**Maximum zone-centre phonon frequency without LO shift and elastic constant C13 for crystals that contain palladium**

I ran PET-OMat-S calculations in UPET for 9 crystals that contain palladium, and the table gives the resulting maximum zone-centre phonon frequency without LO shift and elastic constant C13.

| crystal | max. phonon at Γ, no LO shift (cm⁻¹) | C13 (GPa) |
|---|---|---|
| Ni2PdPt (I-4m2) | 228 | 160.8 |
| Ni2Pd2SiGe (P-6m2) | 308 | 100.8 |
| PdIrSi2 (P4/mmm) | 352 | 157.7 |
| Fe2CoPd (P-6m2) | 235 | 88.7 |
| Co2NiPdAs2 (P-62m) | 298 | 132.2 |
| In3Pd3Sn2 (R3m) | 162 | 48.0 |
| Pd4Se3S5 (R3) | 427 | 68.5 |
| BaPd2AsP (P4mm) | 265 | 43.8 |
| CoNiPdWSi8 (R3m) | 392 | 103.9 |

In this set of crystals, the elastic constant C13 and the maximum zone-centre phonon frequency without LO shift do not appear to be related in any clear way. The maximum zone-centre phonon frequency without LO shift ranges from 162 cm⁻¹ for In3Pd3Sn2 to 427 cm⁻¹ for Pd4Se3S5.